**Computed defect formation energy and maximum shift of a host atom in germanium interstitials**

The following table gives the defect formation energy and maximum shift of a host atom of 16 germanium interstitials. Every value in it was calculated with PET-OMAD-S in UPET 0.3.1.

```
crystal      crystal structure                                                                       defect  defect formation energy (eV)  max. shift of a host atom (Å)
Si2GeC                     R3m                                            Ge interstitial, cell of 29 atoms                          2.09                            1.6
Si4Ge5Sn2C                  Cm                                            Ge interstitial, cell of 25 atoms                          2.65                            0.8
Ni2Pd2Si3Ge                 Pm                                            Ge interstitial, cell of 33 atoms                          2.39                            2.2
Si3Ge7                     R3m                                            Ge interstitial, cell of 31 atoms                          3.03                            1.4
SiGe                      Iba2                                            Ge interstitial, cell of 33 atoms                          2.33                            0.9
Si4GeC3                  P-43m                                            Ge interstitial, cell of 33 atoms                          3.19                            1.7
SiGeSn2                   P3m1                                            Ge interstitial, cell of 33 atoms                          1.34                            0.1
GeTe                       R3m  Ge interstitial, −1.6% biaxial strain in the (0001) plane, cell of 33 atoms                          1.96                            0.6
PdGe                      Pnma                                            Ge interstitial, cell of 33 atoms                          2.44                            2.0
Si7Ge                       R3                                            Ge interstitial, cell of 33 atoms                          1.71                            1.0
Si2Ge3Pb                  P3m1                                            Ge interstitial, cell of 25 atoms                          0.84                            1.8
Ba5Ge3                  P4/ncc                                            Ge interstitial, cell of 33 atoms                          1.69                            1.2
Si2Ge                    P-3m1  Ge interstitial, −1.2% biaxial strain in the (0001) plane, cell of 55 atoms                          3.38                            0.2
Si13Ge                      Cm                                            Ge interstitial, cell of 29 atoms                          3.53                            0.2
GeC                     P6_3mc                                            Ge interstitial, cell of 37 atoms                          7.18                            2.1
Si4GeSn5                   R3m                                            Ge interstitial, cell of 31 atoms                          1.42                            2.9
```

A plot of defect formation energy against maximum shift of a host atom for these crystals would show no clear trend. I find the largest maximum shift of a host atom for the Ge interstitial in Si4GeSn5, at 2.9 Å, and the smallest for the Ge interstitial in SiGeSn2, at 0.1 Å.